**Table of maximum zone-centre phonon frequency without LO shift, degree of spin polarisation near the Fermi level and maximum atomic spin moment for crystals of the CsCl type**

The maximum zone-centre phonon frequency without LO shift, degree of spin polarisation near the Fermi level and maximum atomic spin moment were calculated for 12 crystals of the CsCl type. The method is LDA. The program is VASP 6.6.1.

| crystal | max. phonon at Γ, no LO shift (cm⁻¹) | degree of spin polarisation (%) | max. spin moment of an atom (μB) |
|---|---|---|---|
| MnAg | 206 | 60.3 | 3.6 |
| TmHg | 92 | 89.4 | 1.2 |
| TmCd | 114 | 88.1 | 1.2 |
| ErCd | 119 | 88.9 | 2.3 |
| TmZn | 146 | 89.0 | 1.2 |
| CoRh | 232 | 26.7 | 1.5 |
| FePd | 180 | 85.5 | 2.9 |
| TiCu | 211 | 2.5 | 0.4 |
| MnRh | 240 | 64.8 | 3.2 |
| MnAl | 354 | 80.6 | 1.7 |
| TmMg | 211 | 85.1 | 1.2 |
| CoSi | 286 | 28.2 | 0.2 |

The maximum zone-centre phonon frequency without LO shift and the degree of spin polarisation near the Fermi level tend to move in opposite directions. A higher maximum zone-centre phonon frequency without LO shift mostly goes with a lower degree of spin polarisation near the Fermi level. One exception is MnAl. It has a higher maximum zone-centre phonon frequency without LO shift than TiCu (354 cm⁻¹ against 211 cm⁻¹), but a higher degree of spin polarisation near the Fermi level (80.6 % against 2.5 %). The largest value of the maximum zone-centre phonon frequency without LO shift is 354 cm⁻¹, for MnAl. The smallest is 92 cm⁻¹, for TmHg.